# A table of defect formation energy and density of states near the Fermi level for tantalum vacancies in crystals that contain aluminium

We calculated the defect formation energy and density of states near the Fermi level of 6 tantalum vacancies in crystals that contain aluminium with r2SCAN, using GPAW, and collected the results in the table below.

```
crystal      crystal structure                                                 defect  defect formation energy (eV)  DOS within 0.4 eV of the Fermi level (states/eV per atom)
Ta3Al5                    Pmmm  Ta vacancy (next to 10 Al and 2 Ta), cell of 31 atoms                         1.098                                                      0.416
TiTaAl4                   Amm2                           Ta vacancy, cell of 35 atoms                         1.189                                                      0.388
TiTaAl6                   Cmmm                           Ta vacancy, cell of 31 atoms                         2.380                                                      0.306
TaAlSiC                    R3m                           Ta vacancy, cell of 27 atoms                         3.053                                                      0.271
Ta3AlC2               P6_3/mmc             Ta vacancy (3-fold site), cell of 47 atoms                         3.508                                                      0.235
Zr3Ta3Al2C4              P-3m1             Ta vacancy (6-fold site), cell of 35 atoms                         7.062                                                      0.355
```

Of all entries, the Ta vacancy in Ta3Al5 has the highest density of states near the Fermi level (0.416 states/eV per atom) and the Ta vacancy in Ta3AlC2 the lowest density of states near the Fermi level (0.235 states/eV per atom). Where the defect formation energy is higher, the density of states near the Fermi level is usually lower. Compare the Ta vacancy in Zr3Ta3Al2C4 and the Ta vacancy in TaAlSiC. The defect formation energy is 7.062 eV for the Ta vacancy in Zr3Ta3Al2C4 and 3.053 eV for the Ta vacancy in TaAlSiC, so the Ta vacancy in Zr3Ta3Al2C4 has the higher defect formation energy. Still, its density of states near the Fermi level of 0.355 states/eV per atom is higher than the 0.271 states/eV per atom of the Ta vacancy in TaAlSiC. The 3 crystals that contain carbon have a mean density of states near the Fermi level of 0.287 states/eV per atom, the rest one of 0.370 states/eV per atom.

We consider neutral defects only. Atoms removed or added are exchanged with the pure elements.